**Data on crystals of space group R3m that contain antimony: mean nearest-neighbour distance and formation energy**

For each of 11 crystals of space group R3m that contain antimony, the table gives the mean nearest-neighbour distance and formation energy as calculated with PET-OMat-S in UPET.

| crystal | mean nearest-neighbour distance (Å) | formation energy (eV/atom) |
|---|---|---|
| Mn2Pt2SnSb | 2.6801 | -0.3773 |
| In2CuAu2Sb | 2.7412 | -0.0701 |
| Al2Ga3Sb5 | 2.6926 | -0.1423 |
| Al4Sb3As | 2.6134 | -0.2042 |
| Ga3B2Sb5 | 2.4627 | 0.2202 |
| Li4CuAgSb2 | 2.7665 | -0.4317 |
| BSbN2 | 1.7370 | 0.3481 |
| NiSnSb2 | 2.5775 | 0.0889 |
| In5Sb4N | 2.6669 | 0.1254 |
| SrZrPd2Sb2 | 2.7592 | -0.8291 |
| Al4Sb3P | 2.5739 | -0.2071 |

The formation energy ranges from -0.8291 eV/atom for SrZrPd2Sb2 to 0.3481 eV/atom for BSbN2. Where the mean nearest-neighbour distance is larger, the formation energy is generally lower. The tendency does not hold for In2CuAu2Sb and Al4Sb3P. Here the crystal with the larger mean nearest-neighbour distance, In2CuAu2Sb (2.7412 Å against 2.5739 Å), has the higher formation energy (-0.0701 eV/atom against -0.2071 eV/atom). A nearly identical mean nearest-neighbour distance need not mean a similar formation energy, as Mn2Pt2SnSb (2.6801 Å, -0.3773 eV/atom) and In5Sb4N (2.6669 Å, 0.1254 eV/atom) show.